# Elastic constant C12, minimum optical phonon frequency, mean nearest-neighbour distance and maximum zone-centre phonon frequency without LO shift of crystals of two elements

For this table we took 8 crystals of two elements and ran PET-OMat-S calculations in UPET to get their elastic constant C12, minimum optical phonon frequency, mean nearest-neighbour distance and maximum zone-centre phonon frequency without LO shift.

| crystal | structure | C12 (GPa) | min. optical phonon at Γ (cm⁻¹) | mean nearest-neighbour distance (Å) | max. phonon at Γ, no LO shift (cm⁻¹) |
|---|---|---|---|---|---|
| SrB6 | Pm-3m | 14 | 169.90 | 1.8987 | 1187.12 |
| ZrAl2 | cubic Laves | 49 | 152.51 | 2.8133 | 473.32 |
| NiW2 | fluorite | 217 | 127.14 | 2.4974 | 198.90 |
| Al2Re | P6_3/mmc | 102 | 111.16 | 2.5476 | 436.00 |
| RuTe2 | Pa-3 | 50 | 92.20 | 2.6692 | 219.14 |
| Hf3Ni4 | R-3 | 135 | 56.77 | 2.5474 | 206.75 |
| TiGe3 | Pm-3n | 56 | 27.11 | 2.6547 | 245.60 |
| Fe4As | P-43m | 132 | -91.27 | 2.2619 | 364.52 |

The highest elastic constant C12 in the table belonged to NiW2 (217 GPa), and the lowest elastic constant C12 belonged to SrB6 (14 GPa). When we lined up elastic constant C12 against maximum zone-centre phonon frequency without LO shift, the crystals with a higher elastic constant C12 mostly had a lower maximum zone-centre phonon frequency without LO shift, though not in every case. Al2Re and RuTe2 were among the cases that broke the trend. With 102 GPa, Al2Re had an elastic constant C12 that was higher than the 50 GPa of RuTe2, and still its maximum zone-centre phonon frequency without LO shift of 436.00 cm⁻¹ was higher than the 219.14 cm⁻¹ of RuTe2. We wrote the imaginary phonon frequencies as negative numbers in the table. Wherever one showed up, it told us the structure was not stable as it stood.